Computed values of densities for crystals of two elements

For 9 crystals of two elements, the densities were calculated with PBE in VASP, and the results are collected in the following table. It should be borne in mind that the mean atomic mass is determined by the chemical formula alone and was not calculated.

| crystal | structure | mean atomic mass (u) | density (g/cm³) |
|---|---|---|---|
| Si4N | Cm | 25 | 2.797 |
| Mg2Cl3 | R-3m | 31 | 2.252 |
| Si2Se | Pnnm | 45 | 3.848 |
| Nb3N4 | P-43m | 48 | 5.315 |
| HgS6 | Pm-3m | 56 | 2.597 |
| BeTe | P4/mmm | 68 | 3.570 |
| NiGe3 | P4/mmm | 69 | 6.683 |
| CuSb2 | C2 | 102 | 7.301 |
| LaAg | CsCl type | 123 | 7.302 |

The highest density in the table is found for LaAg (7.302 g/cm³), and the lowest density for Mg2Cl3 (2.252 g/cm³). Crystals with a higher density tend to have a higher mean atomic mass as well.

An exception is provided by Si2Se and HgS6. The density is higher for Si2Se, at 3.848 g/cm³ compared with 2.597 g/cm³, yet the mean atomic mass of Si2Se is lower, at 45 u compared with 56 u. That HgS6 is less dense than Si2Se, although its atoms are heavier, is due to the greater room they occupy. Each atom in HgS6 takes up 35.89 Å³ on average, as against 19.44 Å³ in Si2Se.